Computed maximum shift of a host atom and outward shift of the neighbours for point defects in crystals that contain lutetium

Collected here are the maximum shift of a host atom and outward shift of the neighbours of 8 point defects in crystals that contain lutetium. None of the values is taken from experiment, since each was obtained in a PBE calculation with the unnamed plane-wave code.

| crystal | crystal structure | defect | max. shift of a host atom (Å) | mean outward shift of neighbours (Å) |
|---|---|---|---|---|
| LuCu5 | F-43m | Lu vacancy, cell of 23 atoms | 0.035 | 0.0 |
| Lu3ScS4 | Pm-3m | S vacancy (next to 6 Lu), cell of 31 atoms | 0.063 | -0.1 |
| LuYSe2F2 | R-3m | Lu vacancy, cell of 23 atoms | 0.068 | 0.1 |
| Lu2YN3 | Immm | N vacancy (site 1 of 2), cell of 29 atoms | 0.099 | 0.1 |
| LuVO4 | I4_1/amd | Lu vacancy, cell of 35 atoms | 0.165 | 0.1 |
| LuTiSi | P4/nmm | Si-on-Ti antisite, cell of 24 atoms | 0.168 | 0.0 |
| NaLuSeS | I4_1md | Na-on-Lu antisite, cell of 32 atoms | 0.193 | 0.1 |
| LaLuRh6B4 | P6/mmm | Lu-on-Rh antisite, cell of 36 atoms | 0.703 | 0.3 |

At the upper end of the maximum shift of a host atom values stands the Lu-on-Rh antisite in LaLuRh6B4 with 0.703 Å, and at the lower end stands the Lu vacancy in LuCu5 with 0.035 Å. Crystals with a larger outward shift of the neighbours tend to have a larger maximum shift of a host atom as well, although the trend is not strict. One pair that departs from this trend is the Lu vacancy in LuYSe2F2 and the Si-on-Ti antisite in LuTiSi. Although the outward shift of the neighbours of the Lu vacancy in LuYSe2F2 is larger (0.1 Å compared with 0.0 Å), its maximum shift of a host atom of 0.068 Å is smaller than the 0.168 Å found for the Si-on-Ti antisite in LuTiSi.